### Mean nearest-neighbour distance, maximum zone-centre phonon frequency without LO shift and density of crystals of space group C222

For 10 crystals of space group C222 I have put together the mean nearest-neighbour distance, maximum zone-centre phonon frequency without LO shift and density below. None of these numbers are measured. They come from MACE-MPA-0 calculations run in MACE.

| crystal | mean nearest-neighbour distance (Å) | max. phonon at Γ, no LO shift (cm⁻¹) | density (g/cm³) |
|---|---|---|---|
| ZrC2O6 | 1.450 | 1166.48 | 3.1 |
| NbAl6W2 | 2.671 | 325.99 | 7.3 |
| HfNbGe2O8 | 1.992 | 744.01 | 5.9 |
| Hf2CO6 | 1.630 | 994.68 | 4.9 |
| Hf2CoRu3Si4 | 2.460 | 477.85 | 9.1 |
| CdAuPb8 | 3.008 | 108.36 | 10.5 |
| Al8CuAg3 | 2.639 | 277.28 | 4.9 |
| Al8Cu2PtRu | 2.562 | 336.95 | 5.7 |
| Ta2NbGe6 | 2.694 | 248.20 | 10.1 |
| Zr2HfGeS8 | 2.480 | 363.94 | 3.9 |

As a rough guide, the crystals whose mean nearest-neighbour distance is larger are mostly the ones whose maximum zone-centre phonon frequency without LO shift is lower. The tendency does not hold for NbAl6W2 and Al8CuAg3. Although NbAl6W2 has a larger mean nearest-neighbour distance (2.671 Å against 2.639 Å), its maximum zone-centre phonon frequency without LO shift (325.99 cm⁻¹) is higher than that of Al8CuAg3 (277.28 cm⁻¹).

These calculations say nothing about whether every one of these crystals can be synthesised, and some exist only on paper.